The band gap, ionisation energy and electron affinity of films that contain scandium compared

Here we look at 15 films that contain scandium. Their band gap, ionisation energy and electron affinity, given in the table, come from calculations with HSE06 carried out in VASP 6.6.1. The crystal structures used here had been relaxed beforehand with another method, PBE.

| crystal | crystal structure | film | band gap (eV) | ionisation energy (eV) | electron affinity (eV) |
|---|---|---|---|---|---|
| ScAlO3(100) | C2/m | 12.5 Å | 6.1 | 7.585 | 1.5 |
| ScAl3O6(10-10) | P-3m1 | 8.2 Å | 4.7 | 7.363 | 2.7 |
| LiScS2(11-20) | R-3m | 7.4 Å | 3.1 | 6.084 | 3.0 |
| ScGaN2(11-20) | P3m1 | 6.8 Å | 3.0 | 5.102 | 2.1 |
| ScAl2N3(10-10) | P-3m1 | 9.1 Å | 2.2 | 4.775 | 2.6 |
| Y3Sc2InN6(010) | – | 7 Å, Y at the surface | 1.9 | 3.941 | 2.1 |
| YSc2AlN4(010) | C2/m | 8.0 Å | 1.8 | 3.895 | 2.1 |
| Sc2AlN3(10-10) | – | 8 Å, Sc at the surface | 1.6 | 4.399 | 2.8 |
| YScN2(110) | P4/mmm | 4.7 Å | 1.5 | 3.421 | 2.0 |
| YSc2N3(010) | Immm | 9.4 Å | 1.2 | 3.887 | 2.7 |
| Y2Sc4Al3N9(10-10) | – | 8 Å, Y at the surface | 1.1 | 3.530 | 2.4 |
| ScN(110) | rock salt | 16.0 Å | 1.0 | 3.796 | 2.8 |
| Sc2BiN3(010) | Immm | 7.2 Å | 0.9 | 3.723 | 2.8 |
| Sc2InN3(10-10) | P-3m1 | 11.3 Å | 0.9 | 4.144 | 3.3 |
| ScAuSn(110) | half-Heusler | 9.2 Å | 0.2 | 4.044 | 3.9 |

The ionisation energy and the band gap tend to rise together: where the ionisation energy is higher, the band gap is usually larger too. ScAuSn(110) and YScN2(110) go against this tendency. ScAuSn(110) has the higher ionisation energy (4.044 eV against 3.421 eV), yet its band gap is smaller: 0.2 eV against 1.5 eV. For the 11 crystals that contain nitrogen, the band gap averages 1.6 eV, whereas the remaining crystals have a mean of 3.5 eV.